## Crystals of two elements, calculated phonon-limited resistivity at 300 K and product of resistivity and mean free path

Below are phonon-limited resistivity at 300 K and product of resistivity and mean free path for 12 crystals of two elements. These are calculated values, obtained with PBEsol in the unnamed plane-wave code.

```
crystal     structure  resistivity from phonons at 300 K (μΩ cm)  resistivity × mean free path (×10⁻¹⁶ Ω m²)
Ga2Pt    antifluorite                                         11                                        8.08
HfGe             Cmcm                                         22                                       21.54
W3Mo2            R-3m                                          5                                        7.28
V3W             Fm-3m                                         12                                        4.13
Al2Cu          P2_1/m                                          6                                        9.06
TiSi2            Fddd                                         11                                       12.12
MoC           WC type                                          8                                       16.10
TaV            P4/mmm                                         28                                        4.70
ScAu2          I4/mmm                                         10                                       15.90
VS            WC type                                         14                                        9.06
AlCu3           P-6m2                                          4                                       10.68
CoTe        NiAs type                                         18                                        9.86
```

HfGe has the largest product of resistivity and mean free path in the table, at 21.54 ×10⁻¹⁶ Ω m². V3W has the smallest, at 4.13 ×10⁻¹⁶ Ω m². The phonon-limited resistivity at 300 K does not follow the product of resistivity and mean free path in any clear way in these data. Splitting the table, the 3 crystals that contain vanadium average 5.96 ×10⁻¹⁶ Ω m² in product of resistivity and mean free path. The others average 12.29 ×10⁻¹⁶ Ω m².